Using TPSS in VASP 6.6.1, the densities of states near the Fermi level were calculated for 11 crystals that contain carbon, and these values make up the table below. The crystal structures used here had already been relaxed with PBEsol before these calculations were carried out. The mean atomic mass is included for comparison, and it is obtained from the chemical formula rather than from the calculations.

```
crystal       structure  mean atomic mass (u)  DOS within 0.2 eV of the Fermi level (states/eV per atom)
TiSi2C3            P3m1                 23.34                                                       0.34
Hf2InC         P6_3/mmc                120.95                                                       0.24
Ta2WMo2C5          P3m1                 79.77                                                       0.40
Zr4CN3             Cmmm                 52.37                                                       0.28
Hf4CN3             Cmmm                 96.00                                                       0.25
Ti2VC2N           P-3m1                 30.78                                                       0.30
Ti4CN3             Cmmm                 30.69                                                       0.35
Si5Ge2C3            R3m                 32.17                                                       0.21
SiC           rock salt                 20.05                                                       0.13
NiSiC      half-Heusler                 32.93                                                       0.29
TaNbC2              R3m                 74.47                                                       0.41
```

The density of states near the Fermi level ranges from 0.13 states/eV per atom for SiC, which has the lowest density of states near the Fermi level, up to 0.41 states/eV per atom for TaNbC2, which has the highest density of states near the Fermi level. Knowing the mean atomic mass of a crystal in this table does not give a clear indication of its density of states near the Fermi level.

When only one element is changed down a group, as in Ti4CN3 0.35 states/eV per atom, Zr4CN3 0.28 states/eV per atom, Hf4CN3 0.25 states/eV per atom, the density of states near the Fermi level goes down at every step. A mean density of states near the Fermi level of 0.24 states/eV per atom is found for the 4 crystals that contain silicon, against 0.32 states/eV per atom for all the others.